**Calculated density, band gap and mean nearest-neighbour distance of crystals of space group C2**

The table below lists the density, band gap and mean nearest-neighbour distance of 7 crystals of space group C2, calculated with PBEsol in CP2K 2026.2.

| crystal | density (g/cm³) | band gap (eV) | mean nearest-neighbour distance (Å) |
|---|---|---|---|
| AlGa2In3Sb6 | 5.29 | 0.000 | 2.73 |
| Ti2Si3Ge | 4.86 | 0.000 | 2.56 |
| Zn2Si2Sb3As | 4.95 | 0.357 | 2.50 |
| ZnCu2SiSe2S2 | 4.74 | 0.608 | 2.26 |
| ZnAg2SiSe2S2 | 5.01 | 0.610 | 2.31 |
| ZnAu2SiSe2S2 | 6.76 | 0.508 | 2.30 |
| KLiNb2O6 | 3.90 | 3.553 | 2.04 |

Where band gap is larger, mean nearest-neighbour distance is usually smaller. Compare ZnAg2SiSe2S2 with ZnCu2SiSe2S2. The band gap of ZnAg2SiSe2S2 is larger (0.610 eV against 0.608 eV), yet its mean nearest-neighbour distance (2.31 Å) is larger than that of ZnCu2SiSe2S2 (2.26 Å). Each step in ZnCu2SiSe2S2 0.608 eV, ZnAg2SiSe2S2 0.610 eV, ZnAu2SiSe2S2 0.508 eV swaps one element for a heavier member of the same group, and band gap follows no single direction. For band gaps, PBEsol usually underestimates the measured values.